**Young's modulus, Debye temperature and Poisson's ratio for crystals that contain nitrogen**

This table holds calculated Young's modulus, Debye temperature and Poisson's ratio for 12 crystals that contain nitrogen. The calculations used MACE-MPA-0 as implemented in MACE. Not all crystals here are known to be makeable. Some exist only as calculated structures.

| crystal | structure | Young's modulus (GPa) | elastic Debye temperature (K) | Poisson's ratio |
|---|---|---|---|---|
| Ga3InAsN3 | Amm2 | 98 | 334.0 | 0.32 |
| Li4Ge3SnN4O4 | P1 | 126 | 503.9 | 0.22 |
| Y4GaN5 | R-3m | 173 | 461.4 | 0.31 |
| HfTaN | Pmn2_1 | 253 | 355.4 | 0.31 |
| Y2ScAlN4 | R3m | 265 | 647.3 | 0.26 |
| Hf2Ti2N3 | R3m | 272 | 475.2 | 0.30 |
| HfMoCN | R3m | 296 | 474.5 | 0.30 |
| AlGa4N5 | C2/m | 306 | 671.5 | 0.26 |
| YScN2 | P4/nmm | 326 | 720.0 | 0.19 |
| HfVCN | R3m | 338 | 549.5 | 0.27 |
| HfCrCN | P4/mmm | 389 | 592.9 | 0.23 |
| ZrNb2VN4 | P3m1 | 397 | 687.6 | 0.27 |

In most cases, the Young's modulus is higher where the Debye temperature is higher. Li4Ge3SnN4O4 runs against this: its Debye temperature is higher than that of HfTaN (503.9 K against 355.4 K), yet its Young's modulus is lower (126 GPa against 253 GPa). Mean Young's modulus: 192 GPa for the 3 crystals that contain gallium, 296 GPa for the rest. Range of the Young's modulus: from 98 GPa for Ga3InAsN3 to 397 GPa for ZrNb2VN4.